### Crystals that contain gold: band gaps

We compute the band gaps of 6 crystals that contain gold with DD-r2SCANH, using VASP 6.6.1, and collect the results in the table. Before these calculations, we relax the crystal structures with HSE06. The formula alone fixes the mean atomic mass, so the calculations do not affect it.

\begin{tabular}{lrrr}
\hline
crystal & structure & band gap (eV) & mean atomic mass (u) \\
\hline
Al2AgAuS4 & I-4 & 2.87 & 60.88 \\
CaAu2SiS4 & I222 & 2.70 & 73.79 \\
SrAu2SiS4 & I222 & 2.36 & 79.74 \\
AlAuS2 & I-42d & 2.18 & 72.02 \\
AlAuSe2 & I-42d & 1.27 & 95.47 \\
AlAuTe2 & I-42d & 1.20 & 119.79 \\
\hline
\end{tabular}

- Where the mean atomic mass is higher, the band gap is usually smaller.
- CaAu2SiS4 and AlAuS2 run against this tendency: CaAu2SiS4 has the higher mean atomic mass of the two (73.79 u against 72.02 u), yet its band gap, 2.70 eV, is larger than that of AlAuS2, 2.18 eV.
- Along the series AlAuS2 2.18 eV, AlAuSe2 1.27 eV, AlAuTe2 1.20 eV, the band gap falls at each step down the group.
- The table places Al2AgAuS4 at the top in band gap, with 2.87 eV, and AlAuTe2 at the bottom, with 1.20 eV.